For 14 crystals of space group I4/mmm that contain nitrogen, the lattice parameter a, elastic constant C12 and elastic constant C33 were calculated with PBEsol using VASP. The values are given below.

| crystal | a (Å) | C12 (GPa) | C33 (GPa) |
|---|---|---|---|
| Ti2MoN3 | 3.00 | 306.31 | 673.19 |
| Nb3CN2 | 3.11 | 297.75 | 706.37 |
| TiNb2N3 | 3.06 | 296.83 | 725.91 |
| TiNb2CN2 | 3.07 | 276.34 | 498.09 |
| Ti2VCN2 | 2.94 | 228.36 | 578.76 |
| Ti2N2O | 3.76 | 187.09 | 253.46 |
| ZrTi2CN2 | 3.12 | 164.43 | 627.99 |
| Zr3C2N | 3.28 | 153.39 | 530.23 |
| Sc3InN4 | 4.52 | 119.86 | 361.81 |
| Sc3GaN4 | 4.44 | 114.05 | 374.10 |
| Sc3AlN4 | 4.41 | 111.55 | 431.11 |
| ZnCd2N2 | 3.38 | 83.26 | 202.44 |
| Sc4AlN5 | 3.13 | 82.67 | 421.06 |
| Ca2ZnN2 | 3.55 | 35.37 | 238.41 |

- A higher elastic constant C12 mostly goes together with a higher elastic constant C33 in this table.
- A counterexample is given by Ti2N2O and Sc3AlN4. Although Ti2N2O has the higher elastic constant C12 (187.09 GPa against 111.55 GPa), a lower elastic constant C33 is obtained for it (253.46 GPa against 431.11 GPa).
- The same is seen when TiNb2CN2 is compared with ZrTi2CN2. Although the elastic constant C12 of TiNb2CN2 is higher (276.34 GPa vs. 164.43 GPa), the elastic constant C33 of TiNb2CN2 is lower, at 498.09 GPa compared with 627.99 GPa for ZrTi2CN2.
- A steady decrease in elastic constant C33 is seen when one element is replaced by the next one down its group: Sc3AlN4 431.11 GPa, Sc3GaN4 374.10 GPa, Sc3InN4 361.81 GPa.